# A computational survey of density, transverse speed of sound and minimum optical phonon frequency in crystals of space group R3

The table lists the density, transverse speed of sound and minimum optical phonon frequency of 15 crystals of space group R3, calculated at the SevenNet-0 level with SevenNet.

| crystal | density (g/cm³) | transverse speed of sound (km/s) | min. optical phonon at Γ (cm⁻¹) |
|---|---|---|---|
| CsInPb2F6 | 5.636 | 1.02 | 37.0 |
| AlGa2InS6 | 4.057 | 2.15 | 48.7 |
| Ga5InAs6 | 5.113 | 2.18 | 59.1 |
| GaHgSn2O6 | 7.920 | 2.30 | 66.4 |
| FeRuBi2O6 | 8.465 | 1.79 | 75.7 |
| ScAlInBiO6 | 5.985 | 2.95 | 77.0 |
| Co8Si3Ge5 | 8.049 | 2.73 | 95.8 |
| TaWMoN3 | 13.033 | 2.68 | 96.3 |
| Fe2RuBiO6 | 7.111 | 2.31 | 101.1 |
| ZrTiMn2O6 | 4.804 | 2.99 | 107.1 |
| Co3IrSi4 | 8.560 | 2.87 | 118.8 |
| LiGaSn2O6 | 5.982 | 3.01 | 132.5 |
| V3AlO6 | 4.461 | 3.04 | 146.5 |
| LuAl3O6 | 5.999 | 4.03 | 153.6 |
| ScAl2RuO6 | 4.957 | 3.78 | 153.8 |

In general, the minimum optical phonon frequency is higher where the transverse speed of sound is higher, although the relation is not strict. One departure from the trend concerns ScAlInBiO6 and Fe2RuBiO6: the transverse speed of sound of ScAlInBiO6 is higher (2.95 km/s versus 2.31 km/s), yet its minimum optical phonon frequency (77.0 cm⁻¹) is lower than that of Fe2RuBiO6 (101.1 cm⁻¹).